**Density and mean nearest-neighbour distance of crystals of space group P6_3/mmc that contain palladium**

The following table covers 8 crystals of space group P6_3/mmc that contain palladium. Their density and mean nearest-neighbour distance are not measured values but results of SevenNet-0 calculations that I carried out with SevenNet.

| crystal | density (g/cm³) | mean nearest-neighbour distance (Å) |
|---|---|---|
| Pd | 11.424 | 2.796 |
| TaPd3 | 13.304 | 2.773 |
| InAuPd | 12.742 | 2.758 |
| CoPd3 | 10.767 | 2.698 |
| NiPd3 | 10.906 | 2.696 |
| NdAl3NiPd | 6.161 | 2.683 |
| Pd2Ge | 10.308 | 2.610 |
| Pd2Si | 9.250 | 2.559 |

The mean nearest-neighbour distance ranges from 2.559 Å for Pd2Si to 2.796 Å for Pd. Where one crystal has a larger mean nearest-neighbour distance than another, its density is in most cases higher too. The tendency does not hold for Pd and TaPd3. The mean nearest-neighbour distance is 2.796 Å for Pd and 2.773 Å for TaPd3, so it is larger for Pd, whereas the density of Pd (11.424 g/cm³) is lower than that of TaPd3 (13.304 g/cm³).